### Density of states near the Fermi level, Fermi velocity and mean nearest-neighbour distance of crystals of space group P4/nmm

All values of density of states near the Fermi level, Fermi velocity and mean nearest-neighbour distance in this table come from PBE calculations performed with the unnamed code on 6 crystals of space group P4/nmm.

```
crystal  DOS within 0.2 eV of the Fermi level (states/eV per atom)  mean Fermi velocity (×10⁵ m/s)  mean nearest-neighbour distance (Å)
GaBi                                                          0.32                             6.4                                2.984
TiAg                                                          0.59                             4.0                                2.798
TiCu                                                          0.62                             3.8                                2.605
TiRu                                                          0.82                             3.3                                2.538
TiAl                                                          0.96                             3.2                                2.777
TiCo                                                          1.03                             2.2                                2.510
```

There is a general tendency for the Fermi velocity to be higher where the mean nearest-neighbour distance is larger. This does not hold for TiAl compared with TiCu. With a larger mean nearest-neighbour distance, 2.777 Å versus 2.605 Å, TiAl nonetheless has a lower Fermi velocity, 3.2 ×10⁵ m/s versus 3.8 ×10⁵ m/s. Of all entries, TiCo has the smallest mean nearest-neighbour distance at 2.510 Å, whereas GaBi reaches 2.984 Å, the largest mean nearest-neighbour distance listed.